## Crystals that contain arsenic: calculated effective electron mass, minimum direct gap and effective hole mass

We calculated the effective electron mass, minimum direct gap and effective hole mass of 14 crystals that contain arsenic with SCAN as implemented in VASP 6.6.1, and the table that follows reports the values obtained. Before these calculations, the crystal structures had been relaxed with PBEsol.

| crystal | structure | electron mass (mₑ) | minimum direct gap (eV) | hole mass (mₑ) |
|---|---|---|---|---|
| GaInAsP | Cm | 0.049 | 0.419 | 0.1 |
| Ga5SbAs2P2 | I-4m2 | 0.060 | 0.717 | 0.1 |
| AlGa5As6 | P31m | 0.064 | 0.861 | 0.1 |
| AlInAs2 | Pmn2_1 | 0.079 | 1.000 | 0.2 |
| Al3GaSb2As2 | Cmm2 | 0.130 | 0.721 | 0.2 |
| Al2Ga3As2P3 | R3m | 0.355 | 1.547 | 0.2 |
| B5SbAs2P2 | I-4m2 | 0.335 | 0.545 | 0.3 |
| Al3In2As2P3 | R3m | 0.357 | 1.922 | 0.3 |
| Al2SbAs | P3m1 | 0.155 | 0.750 | 0.3 |
| B7As2P3N2 | Imm2 | 0.317 | 0.328 | 0.3 |
| AlBAsN | R3m | 0.352 | 1.014 | 0.3 |
| Li6AsN | P-6m2 | 0.312 | 1.702 | 0.5 |
| Al2BAsN4 | Cm | 1.128 | 1.983 | 1.0 |
| Li3AsO4 | Pmn2_1 | 0.602 | 4.859 | 2.9 |

A general tendency emerges from the data, in that a larger effective electron mass is usually found in crystals with a larger minimum direct gap. One pair that departs from this trend is AlGa5As6 and B7As2P3N2. Although the minimum direct gap of AlGa5As6 is larger (0.861 eV compared with 0.328 eV), its effective electron mass of 0.064 mₑ is smaller than the 0.317 mₑ found for B7As2P3N2. Within the table, Li3AsO4 has the largest minimum direct gap, at 4.859 eV, while B7As2P3N2 has the smallest, at 0.328 eV.